## Lattice parameter a, formation energy and density for a set of crystals of space group P3m1 that contain carbon

Using VASP at the SCAN level, we obtained the lattice parameter a, formation energy and density of 13 crystals of space group P3m1 that contain carbon, as listed below. Mean atomic masses were taken from the formulas and are not results of the calculations.

| crystal | a (Å) | formation energy (eV/atom) | density (g/cm³) | mean atomic mass (u) |
|---|---|---|---|---|
| Hf3Al2W3C4 | 3.11 | −0.49 | 12.47 | 99 |
| ZrWC | 3.13 | −0.36 | 11.13 | 96 |
| GeSn2C | 3.94 | 0.68 | 6.06 | 81 |
| Zr3Al2W3C4 | 3.14 | −0.45 | 9.44 | 77 |
| TiTaNb2C2 | 3.10 | −0.63 | 8.89 | 73 |
| Ge3C | 3.61 | 0.59 | 5.53 | 57 |
| Hf2Si3C5 | 3.26 | −0.22 | 6.71 | 50 |
| HfSi4GeC6 | 3.17 | −0.12 | 5.27 | 36 |
| NbSiC2 | 3.21 | 0.07 | 4.91 | 36 |
| ZrSiC2 | 3.37 | −0.11 | 4.47 | 36 |
| Si2GeC | 3.47 | 0.34 | 3.83 | 35 |
| Si5Ge2C3 | 3.06 | 0.15 | 3.95 | 32 |
| TiSiC2 | 3.23 | −0.23 | 3.57 | 25 |

Across the table, lattice parameter a and formation energy broadly rise together. One departure from this trend involves TiSiC2 and Si5Ge2C3: although the lattice parameter a of TiSiC2 is larger (3.23 Å versus 3.06 Å), its formation energy, −0.23 eV/atom, is lower than that of Si5Ge2C3, 0.15 eV/atom. At 3.94 Å, the lattice parameter a of GeSn2C is the largest in the table. That of Si5Ge2C3, 3.06 Å, is the smallest.